# The Fermi velocity and volume per atom of crystals of the Cu3Au type

The table below lists the Fermi velocity and volume per atom of 10 crystals of the Cu3Au type, all calculated with SCAN in GPAW.

```
crystal	mean Fermi velocity (×10⁵ m/s)	volume per atom (Å³)
YTl3	6.949	25.84
Mg3In	10.668	22.04
YAl3	8.356	19.07
InAg3	12.715	18.11
LuGa3	8.321	17.75
LiAu3	7.492	16.11
LiAl3	12.162	15.98
LiGa3	13.866	15.95
HfIr3	5.125	14.87
LiPt3	6.378	13.79
```

As far as this table goes, the volume per atom and the Fermi velocity seem to be unrelated. For volume per atom, YTl3 sits at the upper end of the table with 25.84 Å³ and LiPt3 at the lower end with 13.79 Å³.